This table gives calculated mean nearest-neighbour distance and surface energy for 20 films with (010) faces. The method is PET-MAD-S 1.6, and the calculations were done in UPET 0.3.1.

| crystal | crystal structure | film | mean nearest-neighbour distance (Å) | surface energy (J/m²) |
|---|---|---|---|---|
| W5Mo(010) | Cmmm | 6.7 Å | 2.682 | 3.44 |
| Si2GeN4(010) | P2_1/m | 4.5 Å | 1.690 | 2.84 |
| HfO2(010) | P2_1/c | 10.3 Å | 2.027 | 2.82 |
| TiSi2(010) | Fddd | 10.3 Å | 2.497 | 2.03 |
| SiO2(010) | Cc | 8.8 Å | 1.571 | 1.94 |
| TaNbAsP(010) | Imm2 | 3.4 Å | 2.453 | 1.93 |
| TiTaSiGe(010) | Cm | 5.3 Å | 2.486 | 1.77 |
| Hf2TiN3(010) | Immm | 4.5 Å | 2.172 | 1.51 |
| Al3Cu2(010) | C2/m | 4.4 Å | 2.548 | 1.40 |
| Mg2PdPt(010) | C2/m | 7.5 Å | 2.613 | 1.31 |
| TaNb2CN2(010) | Immm | 8.8 Å | 2.148 | 1.22 |
| YSc2N3(010) | Immm | 4.7 Å | 2.162 | 1.16 |
| CaF2(010) | Pmc2_1 | 16.7 Å | 2.245 | 0.82 |
| Ta2O5(010) | Cmmm | 13.1 Å | 1.927 | 0.77 |
| Si2Ge2SnC(010) | Cm | 3.7 Å | 2.045 | 0.77 |
| TiNbO4(010) | Cmmm | 6.7 Å | 1.910 | 0.63 |
| AlGaS3(010) | Cc | 12.8 Å | 2.227 | 0.57 |
| GaIn3Sb4(010) | Cm | 11.5 Å | 2.734 | 0.47 |
| HfMoO5(010) | Cm | 3.8 Å | 1.849 | 0.43 |
| Pb3SeS2(010) | Immm | 6.0 Å | 2.704 | 0.14 |

The mean nearest-neighbour distance does not follow the surface energy in any consistent way here. The mean nearest-neighbour distance is largest for GaIn3Sb4(010), at 2.734 Å, and smallest for SiO2(010), at 1.571 Å.